Calculated layer spacing and mean nearest-neighbour distance for sheets that contain oxygen

For this table I ran SevenNet 0.13.0 with SevenNet-0+D3(BJ) on 7 sheets that contain oxygen and took their layer spacing and mean nearest-neighbour distance from the output.

| crystal | form | layer spacing (Å) | mean nearest-neighbour distance (Å) |
|---|---|---|---|
| AsPO4 | 2 layers | 4.032 | 1.596 |
| V2O5 | 2 layers | 4.448 | 1.720 |
| AlGaO3 | 3 layers | 6.784 | 1.842 |
| Ge2CO2 | 3 layers | 6.062 | 1.846 |
| PtO2 | parallel, O over a deeper O | 4.293 | 2.051 |
| BiClO | 3 layers | 7.384 | 2.570 |
| LaBiI2O2 | 3 layers | 9.143 | 2.718 |

There is a loose tendency for crystals with a larger layer spacing to have a larger mean nearest-neighbour distance too. AlGaO3 and PtO2 don't fit the trend. Although AlGaO3 has the larger layer spacing (6.784 Å versus 4.293 Å), its mean nearest-neighbour distance is smaller: 1.842 Å against 2.051 Å. LaBiI2O2 comes out on top in mean nearest-neighbour distance at 2.718 Å, while AsPO4 sits at the bottom with 1.596 Å.